Calculated formation energy, density of states near the Fermi level and volume per atom of crystals of space group R3

The following values of formation energy, density of states near the Fermi level and volume per atom were computed for 8 crystals of space group R3. All calculations were performed with PBE in CP2K.

| crystal | formation energy (eV/atom) | DOS within 0.2 eV of the Fermi level (states/eV per atom) | volume per atom (Å³) |
|---|---|---|---|
| Co3NiSi4 | -0.489 | 0.409 | 11.0 |
| Ti3V3GaGe | -0.268 | 1.726 | 14.9 |
| Hf3Nb3SnSb | -0.180 | 1.254 | 20.4 |
| CoNi3Si4 | -0.415 | 0.316 | 11.3 |
| In4Ni3Pt | -0.133 | 0.431 | 17.0 |
| Zn4Ni3Pt | -0.208 | 0.489 | 13.3 |
| Zr3Nb3SnSb | -0.239 | 1.346 | 20.7 |
| Nb3V3GaGe | -0.203 | 1.659 | 15.5 |

Crystals with a higher formation energy are generally found to have a larger volume per atom as well, although the trend is not followed in every case. If In4Ni3Pt is compared with Zr3Nb3SnSb, the tendency is seen to be reversed. The formation energy of In4Ni3Pt (-0.133 eV/atom) is higher than that of Zr3Nb3SnSb (-0.239 eV/atom), whereas its volume per atom (17.0 Å³) is smaller than that of Zr3Nb3SnSb (20.7 Å³). Of the crystals listed, In4Ni3Pt has the highest formation energy (-0.133 eV/atom), while Co3NiSi4 has the lowest formation energy (-0.489 eV/atom).